### Calculated elastic constant C12, elastic constant C11 and mean nearest-neighbour distance for crystals of space group R3m

I ran PBEsol calculations in the unnamed code on 12 crystals of space group R3m to get their elastic constant C12, elastic constant C11 and mean nearest-neighbour distance. The table gives the results.

```
crystal    C12 (GPa)  C11 (GPa)  mean nearest-neighbour distance (Å)
Ga7Sb6As          33      100.4                               2.6014
GaAgSn            61       65.3                               2.7828
ZrTiSi            96      122.4                               2.5065
In7As6P           39       98.6                               2.6152
HgZnTe2           32       71.1                               2.6786
HfAlCN           130      474.7                               2.1698
Al4SbAsP2         45      130.4                               2.4197
AlIn3N4          101      240.6                               2.0507
GeSnSeS           25      103.9                               2.7253
SnTe              19       86.8                               3.1316
Ga4CdBi4S         28       78.1                               2.6372
In5SbAs3P         39       90.7                               2.6256
```

Crystals with a higher elastic constant C11 mostly have a smaller mean nearest-neighbour distance, though not without exceptions. GeSnSeS does not fit this: its elastic constant C11 is higher than that of In5SbAs3P (103.9 GPa against 90.7 GPa), yet its mean nearest-neighbour distance is larger (2.7253 Å against 2.6256 Å). HfAlCN has the highest elastic constant C11 in the table, 474.7 GPa, and GaAgSn the lowest, 65.3 GPa. Mean elastic constant C11: 281.9 GPa over the 3 crystals that contain aluminium, 90.8 GPa over the rest.